This section turns to 13 point defects in crystals that contain aluminium, whose substitution energy and change in volume per atom were computed with PET-OMat-S as implemented in UPET and are listed in the table that follows.

| crystal | crystal structure | defect | substitution energy (eV) | change in volume (%) |
|---|---|---|---|---|
| TiNbAl2Ru4 | P4/mmm | Si-doped, cell of 32 atoms | −0.5 | −0.535 |
| Nb2AlC | P6_3/mmc | N-doped, cell of 32 atoms | −0.8 | −0.243 |
| AlGa3As2P2 | Cm | Ge-doped, cell of 32 atoms | 1.0 | 0.246 |
| Al3Ni2 | P-3m1 | Cu-doped, cell of 45 atoms | 0.8 | 0.362 |
| AlGa3As2N2 | P3m1 | Se-doped, cell of 32 atoms | −0.6 | 0.518 |
| AlGa3P4 | P-4m2 | As-doped, cell of 32 atoms | 0.2 | 0.803 |
| AlAs | zinc blende | Mg-doped, cell of 32 atoms | 0.5 | 1.107 |
| Al2AsP | P3m1 | In-doped, cell of 36 atoms | 0.8 | 1.243 |
| AlIn2As2P | P3m1 | Pb-doped, cell of 24 atoms | 1.2 | 1.617 |
| GaAl3N4 | Pm | Mg-doped, cell of 32 atoms | 2.4 | 1.767 |
| Al6CoRh | P-6m2 | Sn-doped, cell of 32 atoms | 1.9 | 2.036 |
| Al2O3 | R-3 | Sn-doped, cell of 40 atoms | 6.2 | 2.655 |
| ScAlCl6 | R-3 | Ge-doped, cell of 32 atoms | 3.2 | 2.858 |

Within this set, Ge-doped ScAlCl6 has the largest change in volume per atom, at 2.858 %, whereas Si-doped TiNbAl2Ru4 has the smallest change in volume per atom, at −0.535 %. On the whole, crystals with a larger change in volume per atom also tend to have a higher substitution energy, although the tendency is not without exceptions. An exception can be seen in As-doped AlGa3P4 compared with Ge-doped AlGa3As2P2, since As-doped AlGa3P4 has a larger change in volume per atom (0.803 % as opposed to 0.246 %) but a lower substitution energy (0.2 eV as opposed to 1.0 eV). The defect energies are those of neutral defects, with atoms exchanged with the pure elements.